## Mean nearest-neighbour distance, density and density of states near the Fermi level across crystals that contain nitrogen

Tabulated are calculated mean nearest-neighbour distance, density and density of states near the Fermi level (PBEsol, VASP) for 11 crystals that contain nitrogen. The mean atomic mass is not a calculated result but follows from the formula.

| crystal | mean nearest-neighbour distance (Å) | mean atomic mass (u) | density (g/cm³) | DOS within 0.2 eV of the Fermi level (states/eV per atom) |
|---|---|---|---|---|
| Pt2IN (P-4m2) | 2.210 | 133 | 12.06 | 0.44 |
| TaW4N5 (P-6m2) | 2.183 | 99 | 16.05 | 0.45 |
| GaBiN2 (R-3m) | 2.275 | 77 | 9.88 | 0.08 |
| Ta2Mo2CN3 (P3m1) | 2.184 | 76 | 12.17 | 0.31 |
| Hf2TiNbN4 (Pmmm) | 2.182 | 69 | 10.78 | 0.38 |
| HfRu3N4 (C2/m) | 2.095 | 67 | 11.08 | 0.61 |
| VWCN (R3m) | 2.057 | 65 | 11.25 | 0.45 |
| Co2Cu2N (P4/mmm) | 2.010 | 52 | 8.22 | 1.20 |
| VCrRu2N4 (P3m1) | 2.022 | 45 | 8.45 | 0.80 |
| ZrV2N3 (Immm) | 2.057 | 39 | 6.72 | 0.72 |
| TiCrCN (P4/mmm) | 2.054 | 31 | 5.87 | 0.72 |

Mean atomic mass and density tend to increase together across the table. An exception is GaBiN2: its mean atomic mass is higher than that of VWCN (77 u against 65 u), yet its density is lower (9.88 g/cm³ against 11.25 g/cm³). GaBiN2 has heavier atoms than VWCN, yet a lower density. The reason is its volume per atom of 12.9 Å³, compared with 9.6 Å³. Among these crystals, TaW4N5 shows the highest density and TiCrCN the lowest, with 16.05 g/cm³ and 5.87 g/cm³.